The data set covers 13 crystals that contain zirconium. For each of them the band gap and effective hole mass were calculated in SIESTA 5.4.2 with vdW-DF-cx, and the results are listed in the table. Structural relaxation was done in a separate, earlier step with PBE, and the values here were computed on the resulting structures.

```
crystal            band gap (eV)  hole mass (mₑ)
ZrTi3O8 (P2/m)               1.9            2.18
ZrSi3O8 (P2/m)               1.2            1.78
ZrHfPb2O6 (Pmm2)             2.6            0.61
ZrHfTiO6 (P3m1)              1.9            0.71
Sr2CaZr2O7 (I4mm)            3.0            1.37
ZrHf3O8 (P2/m)               3.6            2.00
Y2ZrS2N2 (P-6m2)             0.8            0.23
Zr3HfSe8 (P-4m2)             0.4            0.28
ZrGe3O8 (P2/m)               1.0            1.58
ZrHf3S8 (P-4m2)              0.6            0.37
Lu2ZrS2N2 (P-6m2)            0.8            0.23
Zr3Ge3N8 (R-3m)              1.1            0.67
CaSc2ZrO6 (R32)              3.1            0.81
```

The band gap ranges from 0.4 eV for Zr3HfSe8 up to 3.6 eV for ZrHf3O8. A larger band gap mostly goes together with a larger effective hole mass in this set, with some exceptions. One departure from this trend is ZrHfPb2O6: its band gap of 2.6 eV is larger than that of ZrGe3O8 (1.0 eV), yet its effective hole mass, 0.61 mₑ, is smaller than the 1.58 mₑ of ZrGe3O8. The crystals CaSc2ZrO6 and ZrTi3O8 likewise depart from the tendency. Although CaSc2ZrO6 has the larger band gap of the two, 3.1 eV against 1.9 eV for ZrTi3O8, it shows the smaller effective hole mass, 0.81 mₑ against 2.18 mₑ.